**Crystals that contain cadmium: static permittivity and effective electron mass**

We calculated static permittivity and effective electron mass for 13 crystals that contain cadmium with PBEsol, using VASP. The table gives the results.

```
crystal	structure	static relative permittivity	electron mass (mₑ)
MgCdO2	Pmmn	20.4	0.212
MgCdGe2O6	R3	12.1	0.257
AlInCdSe4	I-4	10.4	0.140
GaInCdS4	P222	9.8	0.192
CdZnS2	P-4m2	9.6	0.140
CdZnS2	P3m1	9.4	0.143
BeCdSeS	R3m	9.2	0.179
Mg2ZnCdSe4	Pm	9.0	0.121
CaMg2ZnCd2Se6	Cm	8.9	0.145
Li2ZnCdF6	R3	8.8	0.526
MgBeCdS3	P3m1	8.6	0.236
MgCdSeS	R3m	8.4	0.155
Al2CdS4	I-4	8.2	0.265
```

- The largest effective electron mass is found for Li2ZnCdF6 and the smallest effective electron mass for Mg2ZnCdSe4, at 0.526 mₑ and 0.121 mₑ.
- The static permittivity and the effective electron mass show no clear relation in this table.
- The 5 crystals that contain selenium have a mean effective electron mass of 0.148 mₑ, the others one of 0.246 mₑ.
- With almost equal static permittivity, 8.9 for CaMg2ZnCd2Se6 and 8.8 for Li2ZnCdF6, the two differ clearly in effective electron mass: 0.145 mₑ against 0.526 mₑ.